# Calculation of lattice parameter c and elastic constant C33 for crystals of space group I-42m

Below, 17 crystals of space group I-42m are listed together with their lattice parameter c and elastic constant C33, which were obtained from r2SCAN calculations in VASP 6.6.1. The mean atomic mass in the table is not a result of the calculations but follows from the formula.

```json
[
  {"crystal": "Si7Ge", "mean atomic mass (u)": 33.65, "c (Å)": 10.93, "C33 (GPa)": 164.2},
  {"crystal": "Al4AsP3", "mean atomic mass (u)": 34.47, "c (Å)": 11.04, "C33 (GPa)": 132.9},
  {"crystal": "AlGaAg2S4", "mean atomic mass (u)": 55.09, "c (Å)": 12.23, "C33 (GPa)": 103.0},
  {"crystal": "Ga2CdGeAs4", "mean atomic mass (u)": 78.02, "c (Å)": 11.37, "C33 (GPa)": 97.8},
  {"crystal": "Ga2CdPbAs4", "mean atomic mass (u)": 94.84, "c (Å)": 12.02, "C33 (GPa)": 88.5},
  {"crystal": "Mg2InCuS4", "mean atomic mass (u)": 44.40, "c (Å)": 11.15, "C33 (GPa)": 84.2},
  {"crystal": "ZrCdCu2Se4", "mean atomic mass (u)": 80.83, "c (Å)": 11.45, "C33 (GPa)": 77.4},
  {"crystal": "ScGaAg2S4", "mean atomic mass (u)": 57.33, "c (Å)": 11.58, "C33 (GPa)": 73.9},
  {"crystal": "AlCd2AgSe4", "mean atomic mass (u)": 84.44, "c (Å)": 11.58, "C33 (GPa)": 65.1},
  {"crystal": "Mg2AlCuTe4", "mean atomic mass (u)": 81.19, "c (Å)": 12.56, "C33 (GPa)": 63.9},
  {"crystal": "In4GeSb2Te", "mean atomic mass (u)": 112.88, "c (Å)": 12.97, "C33 (GPa)": 62.9},
  {"crystal": "GaAgHg2Se4", "mean atomic mass (u)": 111.83, "c (Å)": 11.72, "C33 (GPa)": 62.7},
  {"crystal": "Au2HgSiTe4", "mean atomic mass (u)": 141.63, "c (Å)": 12.26, "C33 (GPa)": 60.9},
  {"crystal": "In4GeBi2Te", "mean atomic mass (u)": 134.68, "c (Å)": 13.20, "C33 (GPa)": 56.6},
  {"crystal": "AlCd2AgTe4", "mean atomic mass (u)": 108.76, "c (Å)": 12.61, "C33 (GPa)": 55.4},
  {"crystal": "Ga2HgTe4", "mean atomic mass (u)": 121.49, "c (Å)": 12.63, "C33 (GPa)": 40.9},
  {"crystal": "In2HgTe4", "mean atomic mass (u)": 134.38, "c (Å)": 12.84, "C33 (GPa)": 36.7}
]
```

A tendency is seen for the mean atomic mass to fall as the elastic constant C33 rises: a higher elastic constant C33 mostly goes with a lower mean atomic mass. One exception is given by Ga2CdPbAs4, whose elastic constant C33 (88.5 GPa) is higher than that of ScGaAg2S4 (73.9 GPa) while its mean atomic mass (94.84 u) is higher than that of ScGaAg2S4 (57.33 u). A deviation of the same kind is observed for Au2HgSiTe4 relative to Ga2HgTe4. The elastic constant C33 of Au2HgSiTe4 is higher, at 60.9 GPa against 40.9 GPa, but a higher mean atomic mass is obtained for it (141.63 u against 121.49 u).